### Crystals of space group Imm2, with calculated densities of states near the Fermi level

The following 13 crystals of space group Imm2 were calculated with LDA in SIESTA, and the table reports their densities of states near the Fermi level. All calculations start from structures relaxed with PBE. The mean atomic mass requires no calculation beyond the chemical formula of each crystal.

| crystal | mean atomic mass (u) | DOS within 0.2 eV of the Fermi level (states/eV per atom) |
|---|---|---|
| ScZr3Si4 | 54 | 0.45 |
| WMoN2 | 77 | 0.53 |
| In2GeTe2S2 | 89 | 0.30 |
| BaSrSn | 115 | 0.99 |
| BaSrSb | 116 | 0.41 |
| Si3Ge2C | 40 | 0.08 |
| TaNbWC3 | 82 | 0.40 |
| SiGe8C | 62 | 0.10 |
| ZrHf2Nb2N5 | 70 | 0.40 |
| ZrHfTiN3 | 60 | 0.39 |
| TiTa3NbC5 | 74 | 0.31 |
| ZrHf2Ti2N5 | 61 | 0.39 |
| ZrNb2V2N5 | 45 | 0.57 |

Among the crystals listed, BaSrSn has the highest density of states near the Fermi level, at 0.99 states/eV per atom, while Si3Ge2C has the lowest, at 0.08 states/eV per atom. Comparing the density of states near the Fermi level with the mean atomic mass across the table reveals no consistent pattern. Splitting the table by whether the crystals contain germanium gives mean densities of states near the Fermi level of 0.16 states/eV per atom for those 3 and 0.48 states/eV per atom for the rest.